Results for point defects in crystals that contain germanium: substitution energy, change in volume per atom and distance to the site's neighbours

This brief records the substitution energy, change in volume per atom and distance to the site's neighbours calculated for 12 point defects in crystals that contain germanium. All values came from MACE-MPA-0 calculations run in MACE.

| crystal | crystal structure | defect | substitution energy (eV) | change in volume (%) | mean distance to neighbours (Å) |
|---|---|---|---|---|---|
| Si3GeO8 | Immm | Ag-doped, cell of 36 atoms | 10.1 | 3.6 | 2.02 |
| Si2GeN4 | P1 | Sb-doped, cell of 28 atoms | 2.8 | 2.6 | 1.98 |
| Ge3N4 | P6_3/m | Fe-doped, cell of 42 atoms | 1.8 | 0.4 | 1.87 |
| LaIrGe | I4_1md | Pb-doped, cell of 30 atoms | 0.9 | 2.2 | 2.76 |
| Hf2SiGeO8 | I-4 | Zr-doped, cell of 24 atoms | 0.5 | 0.8 | 2.24 |
| TaGe2 | P6_222 | As-doped, cell of 27 atoms | 0.2 | 0.1 | 2.81 |
| Si5Ge2C | R3m | Ga-doped, cell of 32 atoms | 0.1 | -0.2 | 2.37 |
| Mn3Ge | P6_3/mmc | Al-doped, cell of 24 atoms | 0.0 | 0.3 | 2.57 |
| GeSn | R-3m | Ga-doped, cell of 28 atoms | -0.2 | -1.9 | 2.59 |
| PdIrGe | P4/nmm | Zn-doped, cell of 24 atoms | -0.3 | 0.3 | 2.51 |
| GeTe | R3m | In-doped, cell of 54 atoms | -0.3 | 0.4 | 3.13 |
| GeSnSeS3 | C2/m | Br-doped, cell of 24 atoms | -0.6 | 2.8 | 2.89 |

- Across the table, the distance to the site's neighbours ranged from 1.87 Å for Fe-doped Ge3N4 to 3.13 Å for In-doped GeTe.
- Crystals with a larger distance to the site's neighbours mostly had a lower substitution energy.
- As-doped TaGe2 and Zn-doped PdIrGe went against this tendency. As-doped TaGe2 had the larger distance to the site's neighbours (2.81 Å against 2.51 Å), yet its substitution energy (0.2 eV) was higher than that of Zn-doped PdIrGe (-0.3 eV).
- Likewise, Pb-doped LaIrGe showed the larger distance to the site's neighbours (2.76 Å, compared with 2.37 Å for Ga-doped Si5Ge2C), while its substitution energy was higher (0.9 eV, compared with 0.1 eV).

Each defect was neutral. Its energy was referenced to the pure elements, with which atoms were exchanged.